**Crystals of three elements: Debye temperature and formation energy**

This table covers 15 crystals of three elements and gives Debye temperature and formation energy for each. The values come from PBEsol calculations run in VASP 6.6.1.

```
crystal   structure  elastic Debye temperature (K)  formation energy (eV/atom)
Zr2TiC3      I4/mmm                          756.2                       −0.85
NbMoC2       P4/mmm                          738.4                       −0.28
Y2ScN3         Immm                          685.3                       −1.90
NbWC2        P4/mmm                          629.3                       −0.23
CuBO2         I-42d                          624.2                       −1.55
W2MoSi6        C222                          591.2                       −0.45
Ta2Al3Ni       R-3m                          490.8                       −0.46
ZrRu2Si2     I4/mmm                          446.8                       −0.81
Hf2SN2        P-3m1                          411.3                       −1.90
NbBiO4         Cmmm                          403.0                       −2.07
Al8As7P        Pmm2                          395.0                       −0.45
TiAlIr         I4mm                          384.2                       −0.74
CsK3H4        Pm-3m                          238.0                       −0.18
Pt2SeS       P4/mmm                          218.3                       −0.01
KAuTe      P6_3/mmc                          169.6                       −0.63
```

Here the formation energy of a crystal does not help to predict its Debye temperature.